Using PBE calculations run in GPAW 26.7.0, the elastic constant C13 and minimum optical phonon frequency were determined for 7 crystals of space group R-3. The results are shown below.

```
crystal,C13 (GPa),min. optical phonon at Γ (cm⁻¹)
CdSnS3,34.22,31.85
MgTiSe3,40.18,52.49
La2TiPbO6,37.35,61.54
AlInS3,46.93,70.88
Si,39.30,129.71
BePdF6,43.21,162.69
ScAlO3,112.40,222.96
```

On the whole, the elastic constant C13 follows the minimum optical phonon frequency, with crystals of higher minimum optical phonon frequency mostly showing a higher elastic constant C13. Comparing La2TiPbO6 with MgTiSe3 shows a departure from the tendency: La2TiPbO6 has the higher minimum optical phonon frequency (61.54 cm⁻¹ versus 52.49 cm⁻¹) but the lower elastic constant C13 (37.35 GPa versus 40.18 GPa). At 222.96 cm⁻¹, the minimum optical phonon frequency of ScAlO3 is highest among these crystals, and at 31.85 cm⁻¹, that of CdSnS3 is lowest.